Using GPAW at the PBEsol level, we obtain the maximum atomic spin moment and formation energy of 9 crystals of space group Pnma, listed in the table.

| crystal | max. spin moment of an atom (μB) | formation energy (eV/atom) |
|---|---|---|
| MnCoBi | 3.3 | 0.3580 |
| Co3C | 1.0 | 0.0674 |
| MnAs | 1.7 | −0.3054 |
| MnCoB | 1.1 | −0.3478 |
| MnSe2 | 2.4 | −0.4011 |
| MnCoSi | 2.6 | −0.4607 |
| MnS2 | 2.1 | −0.5742 |
| CoSi | 0.2 | −0.6046 |
| KFeCl3 | 3.4 | −1.2489 |

In this table the formation energy and the maximum atomic spin moment show no clear relation. KFeCl3 gives the largest maximum atomic spin moment, 3.4 μB. At the other end, CoSi gives 0.2 μB.